The table holds calculated Debye temperature, longitudinal speed of sound and Poisson's ratio. It covers 9 crystals of space group P4/mmm. The method is PET-OMAD-S, and the program is UPET 0.3.1. The column of mean atomic mass comes from the chemical formula alone.

```
crystal   elastic Debye temperature (K)  longitudinal speed of sound (km/s)  mean atomic mass (u)  Poisson's ratio
Cs2HF                             160.1                                2.65                  71.5             0.28
Ba2CaBiN                          238.7                                3.65                 107.5             0.19
GePbSe2                           213.5                                3.51                 109.4             0.30
NaPb                              147.9                                2.47                 115.1             0.29
SnPbSe2                           191.4                                3.23                 121.0             0.30
CaPb                              173.1                                2.78                 123.6             0.25
Te                                102.1                                2.92                 127.6             0.44
Pt8Si3Ge                          251.5                                4.29                 143.1             0.38
LaSnPb2                           118.4                                2.54                 168.0             0.39
```

Where the mean atomic mass is higher, the Poisson's ratio is usually higher too. CaPb and GePbSe2 run against this tendency. The mean atomic mass of CaPb is higher, at 123.6 u against 109.4 u. Yet its Poisson's ratio is lower, at 0.25 against 0.30.

The Poisson's ratio ranges from 0.19 for Ba2CaBiN to 0.44 for Te. Ba2CaBiN and GePbSe2 have nearly the same mean atomic mass, 107.5 u and 109.4 u. Their Poisson's ratios differ clearly, at 0.19 and 0.30.